For 12 crystals of space group R3m that contain iron, the formation energy, volume per atom and net spin moment per atom outside the frozen 4f shells were calculated with PBE, using VASP, and are listed below. The mean atomic mass is taken from the formula, not calculated.

```
crystal	formation energy (eV/atom)	volume per atom (Å³)	mean atomic mass (u)	net moment per atom, without frozen 4f (μB)
PrTmFe4Co13	-0.08	12.97	68.39	1.50
NdSmFe4Co13	-0.07	13.11	67.58	1.50
Nd2Fe4Co13	-0.06	13.18	67.26	1.50
NdErFe17	0.02	13.59	66.36	2.05
NdTmV4Fe13	-0.03	13.64	65.42	0.98
Dy2Al5Fe12	-0.21	13.88	59.48	1.15
Sm3Y3V3Fe20	-0.02	15.16	68.54	1.17
SmYFe6	-0.03	15.52	71.79	1.52
NdMg12Fe12Ag4	0.20	16.65	53.02	0.46
Tb5Fe4Sb4	-0.32	22.55	115.77	0.51
Ca2Pr3Al8Fe	-0.31	22.66	55.33	0.00
Pr13Mg7Fe4	0.03	27.91	92.72	0.07
```

Ordering the crystals by net spin moment per atom outside the frozen 4f shells shows that the volume per atom is generally smaller where the net spin moment per atom outside the frozen 4f shells is larger. NdErFe17 and PrTmFe4Co13 depart from this tendency. The net spin moment per atom outside the frozen 4f shells of NdErFe17 is larger (2.05 μB against 1.50 μB), but its volume per atom is larger (13.59 Å³ against 12.97 Å³). Splitting the table gives 3 crystals that contain praseodymium, with a mean net spin moment per atom outside the frozen 4f shells of 0.52 μB. The other crystals average 1.20 μB. Of all entries, NdErFe17 has the largest net spin moment per atom outside the frozen 4f shells (2.05 μB) and Ca2Pr3Al8Fe the smallest net spin moment per atom outside the frozen 4f shells (0.00 μB).

Measured volumes are usually slightly smaller than those from PBE, so the calculated densities are slightly low. These results do not establish that all listed crystals can be made, and some of them are known only on paper.